**Crystals that contain lithium: formation energy and minimum direct gap**

Below are calculated formation energy and minimum direct gap for 13 crystals that contain lithium. Method: PBEsol, program: ABINIT 10.8.3. The mean atomic mass column isn't a calculated result. It follows directly from the formula.

\begin{tabular}{lrrrr}
\hline
crystal & structure & mean atomic mass (u) & formation energy (eV/atom) & minimum direct gap (eV) \\
\hline
Li2MgNb2O7 & I4/mmm & 28.0 & -2.4709 & 2.1 \\
Li8PbO6 & R-3 & 23.9 & -1.7352 & 2.6 \\
LiCr4BiO8 & I-4m2 & 39.4 & -1.8601 & 1.3 \\
Li2WPbO6 & P4/m & 50.1 & -1.6448 & 0.2 \\
LiAgS & half-Heusler & 49.0 & -0.5417 & 0.3 \\
Sr2LiReO6 & Fm-3m & 46.4 & -2.4426 & 1.9 \\
Li2GaBiO4 & P-3m1 & 44.6 & -1.4412 & 2.2 \\
LiSi2N3 & Cmc2\_1 & 17.5 & -1.2989 & 5.5 \\
LiPO3 & R-3c & 17.2 & -2.0885 & 4.3 \\
Li2SnTeO6 & R3 & 35.6 & -1.5821 & 2.0 \\
Li2VSbO6 & R-3 & 28.3 & -1.9639 & 2.0 \\
Li4YNbO6 & C2 & 25.5 & -2.6381 & 3.5 \\
LiTaF3 & R-3 & 49.0 & -2.4307 & 0.4 \\
\hline
\end{tabular}

The formation energy runs from -2.6381 eV/atom for Li4YNbO6 up to -0.5417 eV/atom for LiAgS. I don't see any clear relation between formation energy and mean atomic mass in this table. Li2MgNb2O7 and LiTaF3 have nearly the same formation energy (-2.4709 eV/atom and -2.4307 eV/atom) but clearly different values of mean atomic mass: 28.0 u and 49.0 u.